The values in this table are calculated mean nearest-neighbour distance and formation energy for 16 crystals that contain lanthanum, obtained with PBE as implemented in VASP. Mean atomic masses come from the formulas, not from the calculations.

| crystal | mean nearest-neighbour distance (Å) | formation energy (eV/atom) | mean atomic mass (u) |
|---|---|---|---|
| LaSn2Pb (P4/mmm) | 3.4436 | -0.5276 | 145.9 |
| LaLuSn6 (P4/mmm) | 3.3123 | -0.4561 | 128.3 |
| CaLa2CdAg4 (P4/mmm) | 3.1906 | -0.2848 | 107.7 |
| LaAs (rock salt) | 3.0962 | -1.5739 | 106.9 |
| LaYBr3Cl3 (P3) | 2.8794 | -2.1756 | 71.7 |
| Rb2La2Sb2O (Imm2) | 2.8550 | -1.1837 | 101.2 |
| LaGaGe (P-6m2) | 2.7763 | -0.7369 | 93.8 |
| La4Se3N2 (Pnnm) | 2.6245 | -1.8584 | 91.2 |
| La3AgSnS7 (P6_3) | 2.5582 | -1.5099 | 72.3 |
| LaScO3 (P-3m1) | 2.2375 | -3.3210 | 46.4 |
| LaSc6AlN8 (Pmm2) | 2.1978 | -1.5954 | 34.2 |
| La2LuAlO6 (P3m1) | 2.1843 | -3.0556 | 57.6 |
| LaHfNO2 (Pmma) | 2.1591 | -2.7501 | 72.7 |
| NaLaZr2O6 (Amm2) | 2.1373 | -3.1823 | 44.0 |
| LaTiFe2O6 (P3m1) | 2.0994 | -1.9970 | 39.4 |
| LaMgAlO4 (I4mm) | 1.8916 | -2.4659 | 36.3 |

The largest mean nearest-neighbour distance in the table belongs to LaSn2Pb, at 3.4436 Å, and the smallest to LaMgAlO4, at 1.8916 Å. Crystals with a larger mean nearest-neighbour distance mostly have a higher mean atomic mass as well. Compare LaYBr3Cl3 and La4Se3N2: the mean nearest-neighbour distance is 2.8794 Å for LaYBr3Cl3 and 2.6245 Å for La4Se3N2, while the mean atomic mass is 71.7 u and 91.2 u. So the crystal with the larger mean nearest-neighbour distance here has the lower mean atomic mass. Not all crystals listed here are known to be makeable, and calculations of this kind cannot show it. Some exist only on paper.